This file covers 10 point defects in crystals that contain nitrogen. Their maximum atomic spin moment and change in volume per atom are results of calculations with PBEsol in the unnamed plane-wave code, not measured values.

```
crystal,crystal structure,defect,max. spin moment of an atom (μB),change in volume (%)
GaAl3N4,Pm,"Cd-doped, cell of 32 atoms",0.3,2.71
SiN2,Pa-3,"Cl-doped, cell of 48 atoms",0.3,2.41
MgSiN2,Pna2_1,"V-doped, cell of 32 atoms",0.8,1.63
Li2PNO2,Cmc2_1,"Si-doped, cell of 36 atoms",0.2,1.46
Si5GeN8,I-4,"Ga-doped, cell of 56 atoms",0.1,0.99
ScInN2,Pmn2_1,"C-doped, cell of 32 atoms",0.5,0.80
Li2MnN2,P-3m1,6.25% C,2.5,0.55
AlN,zinc blende,"Co-doped, cell of 54 atoms",2.5,0.16
Mg2PN3,Cmc2_1,"Mn-doped, cell of 48 atoms",3.9,0.08
Hf5VC2N4,Cm,"Ti-doped, cell of 36 atoms",0.9,-0.88
```

Values of the maximum atomic spin moment lie between 0.1 μB, for Ga-doped Si5GeN8, and 3.9 μB, for Mn-doped Mg2PN3. A larger change in volume per atom goes, for most of the crystals, with a smaller maximum atomic spin moment. The tendency does not hold for Cd-doped GaAl3N4 and Ga-doped Si5GeN8. Although the change in volume per atom of Cd-doped GaAl3N4 is larger (2.71 % compared with 0.99 %), its maximum atomic spin moment, 0.3 μB, is larger than that of Ga-doped Si5GeN8, 0.1 μB. The mean maximum atomic spin moment is 0.4 μB for the 3 crystals that contain silicon and 1.5 μB for the rest of the table.